Table of density, mean nearest-neighbour distance and density of states near the Fermi level for crystals that contain platinum

The table below lists the density, mean nearest-neighbour distance and density of states near the Fermi level of 7 crystals that contain platinum, as calculated with PBEsol in GPAW 26.7.0. The mean atomic mass was determined from the chemical formula and not from the calculations.

| crystal | density (g/cm³) | mean nearest-neighbour distance (Å) | DOS within 0.2 eV of the Fermi level (states/eV per atom) | mean atomic mass (u) |
|---|---|---|---|---|
| PtIr (Pmmn) | 22.13 | 2.673 | 1.104 | 193.65 |
| ZnPt (CsCl type) | 15.52 | 2.626 | 0.456 | 130.23 |
| CoCuPt (P3m1) | 13.90 | 2.531 | 0.918 | 105.85 |
| PtSe (NiAs type) | 12.42 | 2.649 | 0.549 | 137.03 |
| AgPtMo6 (Pm-3) | 11.90 | 2.548 | 0.804 | 109.83 |
| Co2NiPtGe4 (Pm) | 10.02 | 2.362 | 0.327 | 82.77 |
| Al2CuPt (P2/m) | 9.27 | 2.604 | 0.321 | 78.15 |

No crystal in the table exceeded PtIr in mean nearest-neighbour distance (2.673 Å), and none fell below Co2NiPtGe4 (2.362 Å). The mean atomic mass and the mean nearest-neighbour distance generally rose together: a higher mean atomic mass mostly went with a larger mean nearest-neighbour distance. Compared with Al2CuPt, CoCuPt had a higher mean atomic mass, 105.85 u against 78.15 u, and yet a smaller mean nearest-neighbour distance, 2.531 Å against 2.604 Å, contrary to the tendency.